Calculated volume per atom and density of crystals of space group I-4m2

The volume per atom and density of 15 crystals of space group I-4m2 were calculated with PET-OMAD-S. The program was UPET. The results are in the table. Unlike the other values, the mean atomic mass follows directly from the formula.

```
crystal       mean atomic mass (u)  volume per atom (Å³)  density (g/cm³)
CsRbSnI2Br4                    101                 37.13            4.524
Hg2PbSeS2                      125                 29.43            7.067
AlGa4Sb5                        91                 28.64            5.304
Zn4BeTe5                        91                 26.78            5.633
Ga3In2SbAs4                     86                 25.97            5.500
Ga2InAs2P                       73                 23.53            5.117
ZrTiSe4                         76                 23.26            5.414
Si5Ge                           36                 20.41            2.889
AlGa4P5                         46                 20.18            3.791
Ga2InB2P5                       43                 17.15            4.170
ZrHfO4                          56                 13.97            6.609
Lu2VAsO8                        50                 12.97            6.443
ScAl2Ga4AsN8                    35                 11.92            4.919
TiSiN                           30                 11.00            4.529
Si2C3                           18                  9.40            3.258
```

- Of all the crystals, CsRbSnI2Br4 has the largest volume per atom. It is 37.13 Å³. At the other end stands Si2C3, with 9.40 Å³.
- Sort the crystals by mean atomic mass. The volume per atom then mostly grows as well. So a higher mean atomic mass tends to mean a larger volume per atom.
- Not every pair follows the trend. Take ZrHfO4 and Si5Ge, with a mean atomic mass of 56 u and 36 u. The volume per atom values are 13.97 Å³ and 20.41 Å³. So the volume per atom of ZrHfO4 is smaller, against the trend.
- 3 crystals in the table contain silicon. Their mean volume per atom is 13.60 Å³. The other crystals have a mean volume per atom of 22.58 Å³.